Calculated volume per atom, Poisson's ratio, formation energy and bulk modulus for crystals of two elements

The table lists volume per atom, Poisson's ratio, formation energy and bulk modulus for 15 crystals of two elements. All values were calculated with optB88-vdW in SIESTA.

\begin{tabular}{lrrrr}
\hline
crystal & volume per atom (Å³) & Poisson's ratio & formation energy (eV/atom) & bulk modulus (GPa) \\
\hline
HgTe (wurtzite) & 36.579 & 0.40 & -0.170 & 44.3 \\
HgTe (NiAs type) & 29.350 & 0.42 & -0.086 & 52.6 \\
IrPb (P6/mmm) & 22.511 & 0.34 & 0.404 & 120.4 \\
PtSe2 (CdI2 type) & 22.228 & 0.25 & -0.327 & 40.7 \\
CdS (rock salt) & 20.900 & 0.29 & -0.749 & 75.1 \\
NaPt2 (cubic Laves) & 18.141 & 0.27 & -0.423 & 128.6 \\
Ti2Co (antifluorite) & 16.068 & 0.45 & -0.108 & 138.9 \\
TiPt3 (Cu3Au type) & 15.438 & 0.30 & -0.876 & 237.2 \\
TiPd3 (Cu3Au type) & 15.076 & 0.30 & -0.651 & 186.2 \\
TiZn3 (Cu3Au type) & 14.833 & 0.29 & -0.219 & 101.2 \\
Al3Co (Cu3Au type) & 13.793 & 0.31 & -0.203 & 126.0 \\
CoSi2 (fluorite) & 13.098 & 0.33 & -0.359 & 159.4 \\
IrO2 (I4\_1/amd) & 12.289 & 0.35 & -0.822 & 212.3 \\
HfN (rock salt) & 11.742 & 0.26 & -2.133 & 271.9 \\
TiN (rock salt) & 9.627 & 0.23 & -2.191 & 287.9 \\
\hline
\end{tabular}

No crystal in the table exceeds TiN in bulk modulus, at 287.9 GPa. None falls below PtSe2, at 40.7 GPa. Where the volume per atom is larger, the bulk modulus is mostly lower.

Compare NaPt2 with TiZn3. The volume per atom is 18.141 Å³ for NaPt2 and 14.833 Å³ for TiZn3. The bulk modulus is 128.6 GPa and 101.2 GPa. So NaPt2 has the larger volume per atom and yet the higher bulk modulus. Here too the tendency fails. The volume per atom of TiPt3 (15.438 Å³) is larger than that of Al3Co (13.793 Å³), but the bulk modulus of TiPt3 (237.2 GPa) is higher than that of Al3Co (126.0 GPa).